Here are the mean nearest-neighbour distance, maximum zone-centre phonon frequency without LO shift and minimum optical phonon frequency I calculated for 18 crystals of space group Pmmm, using MACE-MPA-0 as implemented in MACE. I included the mean atomic mass, though it comes from the formula alone and not from the calculations.

| crystal | mean atomic mass (u) | mean nearest-neighbour distance (Å) | max. phonon at Γ, no LO shift (cm⁻¹) | min. optical phonon at Γ (cm⁻¹) |
|---|---|---|---|---|
| VMoB4 | 31.69 | 1.93 | 906.0 | 165 |
| Fe2CoNi | 57.33 | 2.52 | 222.9 | 110 |
| MnFePd2 | 80.91 | 2.69 | 217.8 | 108 |
| NbMoB4 | 38.68 | 2.00 | 757.5 | 106 |
| MnFePdPt | 103.07 | 2.68 | 224.2 | 106 |
| FePd3 | 93.78 | 2.71 | 200.5 | 98 |
| Fe3Ni5PdPt3 | 96.06 | 2.56 | 244.8 | 83 |
| Ta2AuPd | 166.32 | 2.80 | 168.1 | 81 |
| CoAgPtRu | 115.74 | 2.71 | 208.6 | 71 |
| NbCoAgRh | 90.65 | 2.70 | 227.2 | 63 |
| Al7Ag | 37.09 | 2.84 | 256.6 | 63 |
| NbCoRuMo | 87.21 | 2.70 | 208.2 | 48 |
| Ti3TaSi2Ge2 | 65.75 | 2.61 | 330.0 | 21 |
| CsNaCd8Sb6 | 111.61 | 3.06 | 133.2 | −57 |
| ZrHf2NbSi4 | 81.68 | 2.68 | 371.4 | −96 |
| TiNb2VO8 | 34.38 | 2.00 | 651.5 | −112 |
| CaCuSO | 37.92 | 2.27 | 424.0 | −148 |
| SrCaHfMnO6 | 45.71 | 2.12 | 782.7 | −162 |

Of all the crystals in the table, VMoB4 has the highest minimum optical phonon frequency, at 165 cm⁻¹, while SrCaHfMnO6 has the lowest, at −162 cm⁻¹. In this set of crystals, knowing the maximum zone-centre phonon frequency without LO shift tells you little about the minimum optical phonon frequency. The mean minimum optical phonon frequency is −141 cm⁻¹ for the 3 crystals that contain oxygen and 65 cm⁻¹ for all the others. When you go through the phonon frequencies in the table, keep in mind that a negative number marks an imaginary mode, which means this form of the structure is not stable.